# Results for point defects in crystals that contain hafnium: distance to the site's neighbours and change in volume per atom

The table below lists the distance to the site's neighbours and change in volume per atom I have calculated so far for 19 point defects in crystals that contain hafnium, using PBE+D3(BJ) in GPAW.

\begin{tabular}{lrrrr}
\hline
crystal & crystal structure & defect & mean distance to neighbours (Å) & change in volume (\%) \\
\hline
HfVS4 & P-3m1 & Ta-doped, cell of 24 atoms & 2.4573 & -2.2 \\
HfSnSe2S2 & Pm & Ti-doped, cell of 24 atoms & 2.5309 & -1.8 \\
Hf2TiSe3S3 & P3m1 & As-doped, cell of 36 atoms & 2.5343 & -0.3 \\
HfSe2 & CdI2 type & 12.5\% P, −3\% biaxial strain in the (0001) plane & 2.5455 & -1.9 \\
ZrHfTeSe3 & Pm & Nb-doped, cell of 24 atoms & 2.6505 & -2.4 \\
Hf3TiSe8 & P2/m & As-doped, cell of 24 atoms & 2.6514 & -1.1 \\
ZrHfS4 & P-3m1 & As-doped, cell of 36 atoms & 2.6658 & -0.7 \\
ZrHfSe2S2 & P3m1 & Cl-doped, cell of 24 atoms & 2.6685 & -0.1 \\
Hf4TeSe6S & Pm & Cl-doped, cell of 24 atoms & 2.6713 & -0.8 \\
Hf2TeSe2S & P3m1 & 11.1\% Cl & 2.7053 & 0.2 \\
ZrHfTiSe6 & P3m1 & Lu-doped, cell of 36 atoms & 2.7253 & 0.6 \\
Hf3Te2Se4 & P-3m1 & Br-doped, cell of 36 atoms & 2.7588 & -0.5 \\
HfSnSe3S & P3m1 & 8.33\% Br & 2.7992 & -0.1 \\
HfSnS4 & P2/m & La-doped, +1.5\% biaxial strain in the (100) plane, cell of 24 atoms & 2.8220 & -0.7 \\
ZrHfSeS3 & P3m1 & Te-doped, cell of 24 atoms & 2.8634 & 2.9 \\
ZrHfTe3Se & P3m1 & Sb-doped, cell of 36 atoms & 2.8698 & -0.5 \\
HfTiS4 & P-3m1 & Bi-doped, cell of 24 atoms & 2.9611 & 2.8 \\
HfSiTe & P4/nmm & I-doped, cell of 24 atoms & 2.9638 & 3.0 \\
HfWTe2S2 & P-6m2 & Bi-doped, cell of 24 atoms & 3.2999 & 0.9 \\
\hline
\end{tabular}

As far as I can see, the change in volume per atom tends to follow the distance to the site's neighbours: where the distance to the site's neighbours is larger, the change in volume per atom is usually larger too. The trend does not hold for Cl-doped Hf4TeSe6S and As-doped Hf2TiSe3S3. Although the distance to the site's neighbours of Cl-doped Hf4TeSe6S is larger (2.6713 Å compared with 2.5343 Å), its change in volume per atom of -0.8 % is smaller than the -0.3 % of As-doped Hf2TiSe3S3. Nb-doped ZrHfTeSe3 and Cl-doped ZrHfSe2S2 have nearly the same distance to the site's neighbours (2.6505 Å and 2.6685 Å), yet their change in volume per atom differs clearly, at -2.4 % against -0.1 %. The distance to the site's neighbours ranges from 2.4573 Å for Ta-doped HfVS4 to 3.2999 Å for Bi-doped HfWTe2S2.